# Results for films that contain sulfur: ionisation energy, electron affinity and band gap

The ionisation energy, electron affinity and band gap of 12 films that contain sulfur were computed in VASP at the r2SCAN+rVV10 level and are listed here. The geometries used here were relaxed with r2SCAN in an earlier step.

| crystal | crystal structure | film | ionisation energy (eV) | electron affinity (eV) | band gap (eV) |
|---|---|---|---|---|---|
| ZnS(110) | zinc blende | 3.8 Å | 6.33 | 3.0 | 3.30 |
| MgZn4S5(11-20) | R3m | 5.8 Å | 6.35 | 3.1 | 3.20 |
| KInS2(11-20) | R-3m | 7.8 Å | 5.48 | 2.6 | 2.92 |
| Ca3SeS2(11-20) | P-6m2 | 8.0 Å | 4.85 | 2.2 | 2.65 |
| AlGaS3(010) | Cc | 12.8 Å | 6.71 | 4.2 | 2.54 |
| TlBS3(010) | P2_1/c | 5.9 Å | 4.93 | 2.5 | 2.47 |
| BaAg2SnS4(010) | I222 | 10.7 Å | 5.62 | 4.1 | 1.56 |
| Cd2HgTe2S(010) | Imm2 | 4.5 Å | 5.53 | 4.2 | 1.36 |
| TlS(100) | I4/mcm | 11.5 Å | 5.91 | 4.6 | 1.31 |
| KHgS(001) | C2/m | 21.3 Å | 3.22 | 1.9 | 1.28 |
| GeSnSeS(11-20) | R3m | 8.0 Å | 4.94 | 3.9 | 1.06 |
| HgS(110) | zinc blende | 12.5 Å | 5.77 | 5.1 | 0.69 |

In most pairs, the crystal with the larger electron affinity also has the higher ionisation energy. The tendency fails for Cd2HgTe2S(010) and ZnS(110). Although Cd2HgTe2S(010) has the larger electron affinity, 4.2 eV against 3.0 eV, its ionisation energy of 5.53 eV is lower than the 6.33 eV of ZnS(110). At 5.1 eV, the electron affinity of HgS(110) is the largest in the set, and at 1.9 eV, that of KHgS(001) is the smallest.